## Table of density of states near the Fermi level and formation energy for crystals that contain nickel

The density of states near the Fermi level and formation energy in this table were calculated for 20 crystals that contain nickel with PBE. The calculations were run in SIESTA 5.4.2.

| crystal | DOS within 0.2 eV of the Fermi level (states/eV per atom) | formation energy (eV/atom) |
|---|---|---|
| CoNiPt2Si4 (Pm) | 0.31 | -0.588 |
| NiIrSiGe (Pmc2_1) | 0.36 | -0.358 |
| Al4NiPtIr2 (Pm) | 0.39 | -0.774 |
| NiPt2Ge2 (Amm2) | 0.43 | -0.315 |
| Al3Ni3CuPt (P4mm) | 0.43 | -0.598 |
| Nb2Ni2Si3Ge (Pm) | 0.46 | -0.335 |
| NiAuO2 (P6_3/mmc) | 0.49 | -0.603 |
| Al2Ni3Cu3 (R-3m) | 0.52 | -0.298 |
| RbFeNiAs2 (I-4m2) | 0.52 | -0.304 |
| NiSiAs (half-Heusler) | 0.54 | -0.082 |
| Hf2Ni2Si3Ge (Pm) | 0.54 | -0.378 |
| Mn2Ni3O5 (R-3m) | 0.56 | -0.926 |
| Ni2PF (P3m1) | 0.65 | -0.566 |
| Ni3Au3Sn2 (P-6m2) | 0.69 | 0.066 |
| Ni4N (P-43m) | 0.94 | 0.162 |
| FeCoNi2 (P4mm) | 0.95 | -0.018 |
| CoNiMo4 (R-3m) | 1.28 | 0.647 |
| FeNi4Au2 (R-3m) | 1.44 | 0.239 |
| Ni6Pd (R-3) | 1.72 | 0.027 |
| NiRh5 (P-6m2) | 1.91 | 0.061 |

As a rule, though with some exceptions, the crystals with the higher densities of states near the Fermi level also have the higher formation energies. Mn2Ni3O5 goes against this trend. Its density of states near the Fermi level is higher than that of NiPt2Ge2, 0.56 states/eV per atom against 0.43 states/eV per atom. Yet its formation energy is lower, -0.926 eV/atom against -0.315 eV/atom. The tendency is broken again by NiAuO2 and NiIrSiGe. With 0.49 states/eV per atom, the density of states near the Fermi level of NiAuO2 is higher than the 0.36 states/eV per atom of NiIrSiGe, whereas its formation energy is lower, at -0.603 eV/atom compared with -0.358 eV/atom. The formation energy is highest for CoNiMo4 and lowest for Mn2Ni3O5, with values of 0.647 eV/atom and -0.926 eV/atom. Among the 4 crystals that contain platinum, the formation energy averages -0.569 eV/atom, while the others average -0.167 eV/atom.